# A table of band gap and ionisation energy for films with (11-20) faces

SIESTA 5.4.2 calculations at the AM05 level supplied the band gap and ionisation energy of the 6 films with (11-20) faces collected here. These calculations start from structures that had already been relaxed with PBE.

| crystal | crystal structure | film | band gap (eV) | ionisation energy (eV) |
|---|---|---|---|---|
| Cd4SeS3(11-20) | P3m1 | 4.2 Å | 2.581 | 6.11 |
| MgCdSe2(11-20) | P3m1 | 8.6 Å | 2.224 | 6.10 |
| Ga3SbAs2(11-20) | P3m1 | 4.2 Å | 1.414 | 5.01 |
| Al2GaInN4(11-20) | P3m1 | 8.1 Å | 1.317 | 5.30 |
| Li3LaSeC(11-20) | P3m1 | 4.0 Å | 0.822 | 2.62 |
| Ga2InSbAs2(11-20) | P3m1 | 6.4 Å | 0.452 | 4.80 |

Of all the crystals listed, Cd4SeS3(11-20) has the largest band gap (2.581 eV) and Ga2InSbAs2(11-20) the smallest band gap (0.452 eV). In most rows, band gap and ionisation energy move together: a larger band gap usually comes with a higher ionisation energy.

One pair that goes against it is Ga3SbAs2(11-20) and Al2GaInN4(11-20). Although Ga3SbAs2(11-20) has the larger band gap, 1.414 eV compared with 1.317 eV, its ionisation energy of 5.01 eV is lower than the 5.30 eV of Al2GaInN4(11-20). Averaged over the 3 crystals that contain selenium, the band gap comes to 1.876 eV. For the others it is 1.061 eV.